The table lists the Poisson's ratio and maximum zone-centre phonon frequency without LO shift of 14 crystals of space group Pmn2_1, calculated at the PBEsol level with GPAW 26.7.0.

```
crystal  Poisson's ratio  max. phonon at Γ, no LO shift (cm⁻¹)
FeTeSe             0.207                                297.34
FeTeS              0.207                                362.42
RuAsP              0.220                                460.10
FePI               0.229                                397.05
GaInSeS            0.231                                316.30
RuSbAs             0.231                                287.78
LiBiPCl            0.248                                328.19
RuTeSe             0.255                                264.77
Ga2SbAs            0.255                                258.10
Al2AsP             0.274                                426.83
Pb2SeS             0.276                                179.07
AlCuTe2            0.315                                345.61
CuBiPCl            0.318                                368.98
Ga2AsCl            0.342                                295.91
```

A comparison of the maximum zone-centre phonon frequency without LO shift with the Poisson's ratio yields no discernible pattern across this set. Separating the 3 crystals that contain chlorine from the rest gives mean Poisson's ratio values of 0.303 and 0.245, respectively.